## Densities of states near the Fermi level computed for a set of crystals of two elements

This table holds the densities of states near the Fermi level for 12 crystals of two elements. None of it is measured: the numbers were computed with rSCAN, using VASP 6.6.1. Before these calculations, all structures had been relaxed with PBEsol. Keep in mind that the mean atomic mass is fixed by the formula and is not an output of the calculations.

```
crystal              DOS within 0.2 eV of the Fermi level (states/eV per atom)  mean atomic mass (u)
MoSi2 (I4/mmm)                                                             0.1                    51
Si5Pb (P3m1)                                                               0.1                    58
ScP (P6_3/mmc)                                                             0.1                    38
SnC7 (Cm)                                                                  0.2                    25
AlCu3 (Pmm2)                                                               0.3                    54
Hf2Ge (I4/mcm)                                                             0.3                   143
GaIn (C2/m)                                                                0.4                    92
CoCu3 (Pmm2)                                                               0.5                    62
Nb2Mo (CdI2 type)                                                          0.8                    94
GdCd2 (cubic Laves)                                                        0.9                   127
CuPd3 (Cmmm)                                                               1.0                    96
Nb3Sn (Pm-3n)                                                              1.4                    99
```

Where the mean atomic mass is higher, the density of states near the Fermi level is usually higher too. For Hf2Ge and Nb2Mo the rule breaks down. The mean atomic mass is 143 u for Hf2Ge and 94 u for Nb2Mo, while the density of states near the Fermi level is 0.3 states/eV per atom for Hf2Ge and 0.8 states/eV per atom for Nb2Mo, so the density of states near the Fermi level of Hf2Ge is lower.